# Effective hole mass and band gap of crystals that contain chlorine

The effective hole mass and band gap given below for 8 crystals that contain chlorine were obtained from PBE+D3(BJ) calculations performed with VASP 6.6.1. The mean atomic mass requires no calculation, being determined by the composition of each crystal.

| crystal | hole mass (mₑ) | band gap (eV) | mean atomic mass (u) |
|---|---|---|---|
| ZrTiN2Cl2 (P2/m) | 0.842 | 1.0 | 40 |
| CuSbPCl (P3m1) | 0.651 | 0.4 | 63 |
| Ca3Ga2Cl2O5 (I4/mmm) | 1.431 | 2.6 | 34 |
| BeBrCl (Pban) | 2.265 | 5.6 | 41 |
| AlAgBr2Cl2 (Cm) | 1.553 | 2.5 | 61 |
| TiPbI3Cl3 (P3) | 1.522 | 1.2 | 93 |
| ZrNCl (R-3m) | 0.914 | 1.8 | 47 |
| Hf2BrN2Cl (R3m) | 1.108 | 2.0 | 83 |

The effective hole mass and the band gap are positively correlated in this set, in that a larger effective hole mass usually goes together with a larger band gap. A comparison of TiPbI3Cl3 and Hf2BrN2Cl runs against this tendency. TiPbI3Cl3 has the larger effective hole mass of the two (1.522 mₑ against 1.108 mₑ), while its band gap (1.2 eV) is smaller than that of Hf2BrN2Cl (2.0 eV).